The table below lists the density, lattice parameter a, band gap and density of states near the Fermi level of 7 crystals of space group Fm-3m that contain magnesium, calculated with PBEsol in GPAW 26.7.0.

| crystal | density (g/cm³) | a (Å) | band gap (eV) | DOS within 0.2 eV of the Fermi level (states/eV per atom) |
|---|---|---|---|---|
| Mg2ScTaS6 | 3.50 | 9.61 | 0.000 | 0.4 |
| MgNb3 | 7.04 | 6.59 | 0.000 | 1.1 |
| Li3Mg | 0.93 | 6.86 | 0.000 | 0.5 |
| MgZnAg2H6 | 5.27 | 7.32 | 0.000 | 0.1 |
| CaMg3 | 1.85 | 7.41 | 0.000 | 0.6 |
| Mg2TaFeO6 | 5.82 | 7.58 | 0.000 | 0.3 |
| MgSc6CdC2 | 3.82 | 9.08 | 0.000 | 1.4 |

No consistent tendency in the density can be read from the lattice parameter a for this set of crystals. With lattice parameter a values of 7.32 Å and 7.41 Å, MgZnAg2H6 and CaMg3 are almost indistinguishable in this respect, whereas their density values, 5.27 g/cm³ and 1.85 g/cm³, are clearly distinct. Of all entries, Mg2ScTaS6 has the largest lattice parameter a and MgNb3 the smallest lattice parameter a, at 9.61 Å and 6.59 Å respectively.